Table of c-axis phonon-limited resistivity at 300 K and lattice parameter a for crystals of space group I4_1/amd that contain carbon

The table lists c-axis phonon-limited resistivity at 300 K and lattice parameter a for 7 crystals of space group I4_1/amd that contain carbon, all calculated at the PBEsol level with the unnamed code.

| crystal | c-axis phonon-limited resistivity at 300 K (μΩ cm) | a (Å) |
|---|---|---|
| HfNbC2 | 31.4 | 4.5202 |
| TiNbC2 | 25.7 | 4.3754 |
| ZrTaC2 | 20.0 | 4.5409 |
| TiTaC2 | 18.1 | 4.3698 |
| ZrTiC2 | 18.0 | 4.5068 |
| HfTiC2 | 15.6 | 4.4696 |
| ZrHfC2 | 15.1 | 4.6376 |

Between TiTaC2 (4.3698 Å) and ZrHfC2 (4.6376 Å) lies the whole spread of lattice parameter a in this table. No clear relation between c-axis phonon-limited resistivity at 300 K and lattice parameter a shows up in this table. Splitting the table, the 4 crystals that contain titanium give a mean lattice parameter a of 4.4304 Å, and the remaining ones 4.5662 Å.